**Maximum atomic spin moments of crystals that contain iron**

The table that follows gathers 10 crystals that contain iron together with their maximum atomic spin moments. The values are not measured but calculated, with PBE as implemented in VASP. The crystal structures used here had previously been relaxed with PBEsol. Unlike the other columns, the mean atomic mass requires no calculation of the kind described here, since it is fixed by the formula.

```json
[
  {"crystal": "MnFeNi9Pt (P4mm)", "max. spin moment of an atom (μB)": 3.25, "mean atomic mass (u)": 69.5},
  {"crystal": "KFe2As2 (I4/mmm)", "max. spin moment of an atom (μB)": 0.90, "mean atomic mass (u)": 60.1},
  {"crystal": "LaScFeBiO6 (R3)", "max. spin moment of an atom (μB)": 3.94, "mean atomic mass (u)": 54.5},
  {"crystal": "La4Mn3FeSi4 (I-42m)", "max. spin moment of an atom (μB)": 1.84, "mean atomic mass (u)": 74.1},
  {"crystal": "LiFeO2 (R-3m)", "max. spin moment of an atom (μB)": 0.95, "mean atomic mass (u)": 23.7},
  {"crystal": "Fe3Ni8Au (Pmmm)", "max. spin moment of an atom (μB)": 2.92, "mean atomic mass (u)": 69.5},
  {"crystal": "MnFe2Co3Ni6 (Pmm2)", "max. spin moment of an atom (μB)": 2.97, "mean atomic mass (u)": 58.0},
  {"crystal": "FeCoNi (P3m1)", "max. spin moment of an atom (μB)": 2.41, "mean atomic mass (u)": 57.8},
  {"crystal": "Fe4Ni7Pt5 (Cmm2)", "max. spin moment of an atom (μB)": 3.04, "mean atomic mass (u)": 100.6},
  {"crystal": "FeCoNiPt (Pmmm)", "max. spin moment of an atom (μB)": 2.88, "mean atomic mass (u)": 92.1}
]
```

The maximum atomic spin moment ranges from 0.90 μB for KFe2As2 to 3.94 μB for LaScFeBiO6. I can see no clear relation between maximum atomic spin moment and mean atomic mass in this table. The 6 crystals that contain nickel have a mean maximum atomic spin moment of 2.91 μB, the others one of 1.91 μB. These results do not tell us which of the crystals can be made in practice. Several of them exist only as calculated structures.